The table below lists the defect formation energy, outward shift of the neighbours and maximum shift of a host atom of 10 indium vacancies in crystals that contain nitrogen, which we calculate with PBE in VASP 6.6.1.

| crystal | crystal structure | defect | defect formation energy (eV) | mean outward shift of neighbours (Å) | max. shift of a host atom (Å) |
|---|---|---|---|---|---|
| In2PN | R3m | In vacancy (next to 3 N and 1 P), cell of 27 atoms | 3.53 | 0.307 | 0.510 |
| YSc2InN4 | P4mm | In vacancy, cell of 31 atoms | 3.80 | 0.126 | 0.146 |
| Sc3InN4 | I4/mmm | In vacancy, cell of 31 atoms | 4.12 | 0.066 | 0.070 |
| Al2GaInN4 | I-4 | In vacancy, cell of 31 atoms | 5.19 | 0.275 | 0.282 |
| Ga3InN4 | Amm2 | In vacancy, −0.5% biaxial strain in the (010) plane, cell of 31 atoms | 5.28 | 0.051 | 0.118 |
| Ga2InN3 | P6_3mc | In vacancy, cell of 35 atoms | 5.42 | 0.065 | 0.207 |
| Al2InN3 | Cm | In vacancy (site 1 of 2), cell of 35 atoms | 5.45 | 0.071 | 0.110 |
| InAlN2 | P3m1 | In vacancy (site 1 of 3), cell of 35 atoms | 5.81 | 0.097 | 0.129 |
| GaIn5N6 | P3m1 | In vacancy (site 2 of 5), cell of 35 atoms | 6.02 | 0.235 | 0.273 |
| Sc3AlIn2N6 | P3m1 | In vacancy (site 2 of 2), cell of 35 atoms | 6.05 | 0.212 | 0.257 |

Most crystals that have a larger outward shift of the neighbours also show a larger maximum shift of a host atom. Compare the In vacancy in Sc3InN4 with the In vacancy in Ga3InN4: the In vacancy in Sc3InN4 has the larger outward shift of the neighbours, 0.066 Å against 0.051 Å, while its maximum shift of a host atom of 0.070 Å is smaller than the 0.118 Å of the In vacancy in Ga3InN4. The outward shift of the neighbours ranges from 0.051 Å for the In vacancy in Ga3InN4 to 0.307 Å for the In vacancy in In2PN.

Defect energies on this page are for neutral defects, with atoms exchanged with the pure elements.